Values of density, elastic constant C13 and elastic constant C11 for 13 crystals of space group P6_3/m follow. They were calculated with PBEsol in the unnamed code.

<table>
<tr><th>crystal</th><th>density (g/cm³)</th><th>C13 (GPa)</th><th>C11 (GPa)</th></tr>
<tr><td>Si3N4</td><td>3.18</td><td>113.51</td><td>407.53</td></tr>
<tr><td>Si3As3N</td><td>3.81</td><td>53.49</td><td>110.24</td></tr>
<tr><td>Sn3P4</td><td>3.96</td><td>26.52</td><td>55.26</td></tr>
<tr><td>Ti4Al3</td><td>4.05</td><td>78.07</td><td>207.81</td></tr>
<tr><td>Si3Sb4</td><td>4.32</td><td>32.69</td><td>48.39</td></tr>
<tr><td>Sn3As4</td><td>4.92</td><td>19.95</td><td>41.81</td></tr>
<tr><td>Nb3S4</td><td>5.13</td><td>89.06</td><td>155.88</td></tr>
<tr><td>Ge3Sb4</td><td>5.14</td><td>25.14</td><td>34.79</td></tr>
<tr><td>Ge3N4</td><td>5.25</td><td>94.11</td><td>295.20</td></tr>
<tr><td>Sn3N4</td><td>5.90</td><td>71.43</td><td>142.81</td></tr>
<tr><td>Nb3Se4</td><td>6.66</td><td>71.16</td><td>125.52</td></tr>
<tr><td>Nb3Te4</td><td>7.41</td><td>54.02</td><td>105.53</td></tr>
<tr><td>BaMo3Te3</td><td>7.65</td><td>35.26</td><td>72.49</td></tr>
</table>

Across the table, density and elastic constant C11 vary without a clear relation. Moving one element down its group does not shift the density in one direction: Sn3N4 5.90 g/cm³, Sn3P4 3.96 g/cm³, Sn3As4 4.92 g/cm³. Averaged over the 3 crystals that contain silicon, the density is 3.77 g/cm³. Over the others it is 5.61 g/cm³.